### Table of crystals of space group P3m1 that contain nitrogen with their density and density of states near the Fermi level

The following table collects calculated density and density of states near the Fermi level for 12 crystals of space group P3m1 that contain nitrogen. We obtain them with TPSS in VASP. The formula alone fixes the mean atomic mass, so this column does not depend on the calculations. Some of these crystals exist only on paper, and calculations like these cannot show whether all of them can be made.

```
crystal     mean atomic mass (u)  density (g/cm³)  DOS within 0.2 eV of the Fermi level (states/eV per atom)
NbMoN                      67.62              8.6                                                        0.7
TaMoN                      96.97             12.5                                                        0.6
TiMoN                      52.61              7.2                                                        0.4
HfTaNbN3                   82.39             12.3                                                        0.4
ZrNb2WN4                   64.61              9.8                                                        0.4
HfMoN                      96.15             11.6                                                        0.3
ZrHfNb2N4                  63.94              9.3                                                        0.3
ZrNb2VN4                   48.00              7.5                                                        0.3
Al3SbPN                    41.28              3.6                                                        0.2
ZrTaNb2N4                  64.25              9.6                                                        0.2
AlGa3As2N2                 51.75              5.2                                                        0.1
Al3PN2                     23.32              2.9                                                        0.1
```

The mean atomic mass and the density tend to rise together: a higher mean atomic mass usually comes with a higher density. Compare NbMoN with ZrTaNb2N4: the mean atomic mass is 67.62 u for NbMoN and 64.25 u for ZrTaNb2N4, while the density is 8.6 g/cm³ and 9.6 g/cm³. So the crystal with the higher mean atomic mass here has the lower density. More room per atom explains the lower density of NbMoN: each atom occupies 13.1 Å³, against 11.1 Å³ in ZrTaNb2N4. This difference exceeds the effect of its heavier atoms. Of all entries, TaMoN has the highest density, at 12.5 g/cm³, and Al3PN2 the lowest density, at 2.9 g/cm³. On average, the density is 3.9 g/cm³ for the 3 crystals that contain aluminium and 9.8 g/cm³ for the rest.